# Table of volume per atom and formation energy for crystals that contain thallium

The table lists the volume per atom and formation energy of 7 crystals that contain thallium. All values come from calculations with r2SCAN+rVV10 in the unnamed code.

| crystal | volume per atom (Å³) | formation energy (eV/atom) |
|---|---|---|
| TiTl4SnF12 (P-3m1) | 15.9 | −2.7578 |
| HfTl4SnF12 (P-3m1) | 16.4 | −2.8369 |
| Y2TlCuS4 (Cmcm) | 22.6 | −1.7646 |
| GaTlSeS (P-6m2) | 25.9 | −0.4498 |
| CsTl3Sn2Cl12 (P-4m2) | 27.5 | −1.4504 |
| Cs3TlSn2Cl12 (P-4m2) | 29.3 | −1.7379 |
| Tl2ICl (Amm2) | 34.5 | −1.0192 |

No crystal here exceeds GaTlSeS in formation energy (−0.4498 eV/atom), and none falls below HfTl4SnF12 (−2.8369 eV/atom). As a rule, the volume per atom is larger where the formation energy is higher, with some exceptions. One exception involves GaTlSeS and Cs3TlSn2Cl12. The formation energy of GaTlSeS (−0.4498 eV/atom) exceeds that of Cs3TlSn2Cl12 (−1.7379 eV/atom), while its volume per atom (25.9 Å³) is smaller than that of Cs3TlSn2Cl12 (29.3 Å³). A mean formation energy of −2.1957 eV/atom holds for the 4 crystals that contain tin, against −1.0779 eV/atom for the rest.